The following table contains calculated values of density, band gap and volume per atom for 8 crystals that contain selenium. The calculations were carried out in GPAW with PBE. The column of mean atomic mass was not produced by the calculations. It is simply worked out from the formula. With PBE, band gaps usually come out smaller than those found by measurement. Measured volumes are usually slightly smaller than those from PBE, which means that the calculated densities are slightly too low.

```
crystal,structure,density (g/cm³),mean atomic mass (u),band gap (eV),volume per atom (Å³)
PtTeSe,P3m1,9.5,134,0.000,23.332
Ni3Se4,C2/m,6.9,70,0.000,16.846
GaCuSe2,P4/mmm,6.4,73,0.000,18.845
Ag6TeSe5,P3m1,6.0,97,0.000,26.867
ZnGeSeC,R3m,5.6,57,0.000,16.944
GaInTeSe,Amm2,5.6,98,0.000,28.979
YTlSeO,Pmm2,5.5,97,0.524,29.538
CuSeS,Pca2_1,5.3,58,0.000,18.099
```

It can be seen that mean atomic mass and volume per atom mostly rise together: the crystals with a higher mean atomic mass usually have a larger volume per atom. An exception to this tendency is formed by PtTeSe and YTlSeO. The mean atomic mass of PtTeSe is higher (134 u against 97 u), yet its volume per atom (23.332 Å³) is smaller than that of YTlSeO (29.538 Å³). For YTlSeO, the volume per atom is largest in the table, at 29.538 Å³. For Ni3Se4, it is smallest, at 16.846 Å³.